A table of minimum direct gap and electron affinity for sheets that contain selenium

We begin with a table of 6 sheets that contain selenium and their minimum direct gap and electron affinity. The values come from calculations with PW91, carried out in GPAW 26.7.0.

| crystal | minimum direct gap (eV) | electron affinity (eV) |
|---|---|---|
| WSe2 | 1.53 | 3.6 |
| W3MoSe8 | 1.47 | 3.8 |
| MoSe2 | 1.42 | 4.0 |
| PtSe2 | 1.49 | 4.4 |
| ZrSe2 | 1.12 | 5.2 |
| TiSeS | 0.95 | 5.8 |

There is a tendency in the table for the electron affinity to be smaller where the minimum direct gap is larger. PtSe2 and W3MoSe8 are one example that goes against this tendency. PtSe2 has the larger minimum direct gap (1.49 eV against 1.47 eV), but its electron affinity is larger: 4.4 eV against 3.8 eV.